**Calculated static permittivity, formation energy and refractive index for crystals that contain nitrogen**

Using the unnamed code with PBEsol, we computed the static permittivity, formation energy and refractive index of 6 crystals that contain nitrogen. The table gives the values.

<table>
<tr><th>crystal</th><th>structure</th><th>static relative permittivity</th><th>formation energy (eV/atom)</th><th>long-wavelength refractive index</th></tr>
<tr><td>LiH2N</td><td>Fddd</td><td>6.55</td><td>-0.5592</td><td>1.7</td></tr>
<tr><td>Th2TeN2</td><td>I4/mmm</td><td>30.87</td><td>-1.8795</td><td>3.2</td></tr>
<tr><td>Zr3Si3N8</td><td>R3</td><td>20.83</td><td>-1.2048</td><td>2.7</td></tr>
<tr><td>YAl4N5</td><td>C2/m</td><td>31.49</td><td>-1.2917</td><td>2.5</td></tr>
<tr><td>Mg4SiGeSn2N8</td><td>P1</td><td>9.81</td><td>-0.6731</td><td>2.3</td></tr>
<tr><td>Hf2GeN4</td><td>Pm</td><td>12.90</td><td>-1.0136</td><td>2.6</td></tr>
</table>

The formation energy was highest for LiH2N (-0.5592 eV/atom) and lowest for Th2TeN2 (-1.8795 eV/atom). There was a general trend in the table for the static permittivity to be lower when the formation energy was higher. YAl4N5 and Th2TeN2 went against the tendency. The formation energy was higher for YAl4N5 (-1.2917 eV/atom) than for Th2TeN2 (-1.8795 eV/atom), while the static permittivity of YAl4N5 (31.49) was higher than that of Th2TeN2 (30.87).